Crystals of three elements: elastic constant C11 and mean nearest-neighbour distance

The table below contains 9 crystals of three elements. For each of them it gives the elastic constant C11 and mean nearest-neighbour distance, which were calculated with PBEsol using Quantum ESPRESSO 7.5.

| crystal | C11 (GPa) | mean nearest-neighbour distance (Å) |
|---|---|---|
| B2CS (I-42d) | 460.85 | 1.72 |
| ScGaO3 (R32) | 339.73 | 1.99 |
| AlRu2W (Heusler) | 299.08 | 2.63 |
| Ba2ZrO4 (I4/mmm) | 232.14 | 2.25 |
| GaAlAs2 (P-4m2) | 133.90 | 2.46 |
| Al3SbAs2 (P3m1) | 116.83 | 2.49 |
| SrHCl (P6_3/mmc) | 83.45 | 2.60 |
| CsPbBr3 (cubic perovskite) | 51.75 | 3.19 |
| Cs2BrCl (Heusler) | 33.72 | 3.60 |

The elastic constant C11 and the mean nearest-neighbour distance tend to run in opposite directions here: a higher elastic constant C11 usually comes with a smaller mean nearest-neighbour distance. AlRu2W and GaAlAs2 go against this tendency. The elastic constant C11 of AlRu2W (299.08 GPa) is higher than that of GaAlAs2 (133.90 GPa), yet its mean nearest-neighbour distance (2.63 Å) is larger than the mean nearest-neighbour distance of GaAlAs2 (2.46 Å).